All of the numbers in the following table come from calculations with PBE, run in VASP. They give the density of states near the Fermi level and mean nearest-neighbour distance of 8 films with (110) faces that contain gold.

```
crystal         crystal structure                     film  DOS within 0.2 eV of the Fermi level (states/eV per atom)  mean nearest-neighbour distance (Å)
La2ZnAu(110)               P4/mmm                    8.0 Å                                                      1.092                                 3.18
LuAu(110)               CsCl type                   20.0 Å                                                      0.574                                 3.02
InAu(110)                  P4/mmm                    5.3 Å                                                      0.418                                 2.98
Au(110)                       bcc                    4.7 Å                                                      0.341                                 2.86
InAuPdPt(110)                Pmm2                    9.5 Å                                                      0.389                                 2.80
Au2Pd7(110)                     –  12 Å, Au at the surface                                                      1.718                                 2.79
Ni2AuPt(110)                    –   8 Å, Au at the surface                                                      1.439                                 2.58
Li2InAuO2(110)                  –   9 Å, Au at the surface                                                      0.189                                 2.08
```

Knowing the mean nearest-neighbour distance of a crystal in this table does not tell us much about its density of states near the Fermi level, since the two show no clear relation here.